## Substitution energy and density of states near the Fermi level across point defects in crystals that contain carbon

We calculate the substitution energy and density of states near the Fermi level of 14 point defects in crystals that contain carbon with r2SCAN in VASP 6.6.1 and collect the values in the table below.

```
crystal     crystal structure                      defect  substitution energy (eV)  DOS within 0.4 eV of the Fermi level (states/eV per atom)
Si2GeC                   P3m1  Sn-doped, cell of 36 atoms                      1.70                                                       0.20
HfNbC2                  P-6m2   P-doped, cell of 36 atoms                      0.46                                                       0.34
Hf2TiC3                 P-3m1  Zr-doped, cell of 24 atoms                     −0.03                                                       0.13
ZrTiCN                    R3m   B-doped, cell of 32 atoms                      1.14                                                       0.32
Ti2AlC               P6_3/mmc   N-doped, cell of 32 atoms                     −2.09                                                       0.37
Ta2GaC               P6_3/mmc  Si-doped, cell of 32 atoms                      4.02                                                       0.38
Zr3HfC4                 Pm-3m   V-doped, cell of 32 atoms                      1.96                                                       0.17
NbSi2C3                  P3m1   B-doped, cell of 24 atoms                      1.08                                                       0.31
Cr23C6                  Fm-3m  Mn-doped, cell of 29 atoms                      0.12                                                       0.82
LaC2                   I4/mmm   N-doped, cell of 24 atoms                     −1.34                                                       0.32
Si4GeC3                  Pmm2  Ga-doped, cell of 32 atoms                     −0.70                                                       0.07
TiNbAlC                 P-6m2  Sn-doped, cell of 32 atoms                      0.38                                                       0.36
Sc2C                CdI2 type  Mg-doped, cell of 27 atoms                      0.94                                                       0.67
Hf3Ti3C2N4                 Cm  Pb-doped, cell of 36 atoms                      7.69                                                       0.26
```

The density of states near the Fermi level peaks at 0.82 states/eV per atom for Mn-doped Cr23C6 and bottoms out at 0.07 states/eV per atom for Ga-doped Si4GeC3. The table reveals no clear link between the density of states near the Fermi level and the substitution energy. Crystals that contain silicon (3 of them) reach a mean density of states near the Fermi level of 0.19 states/eV per atom, against 0.38 states/eV per atom for the rest. Each defect is neutral, and its energy counts the exchanged atoms against the pure elements.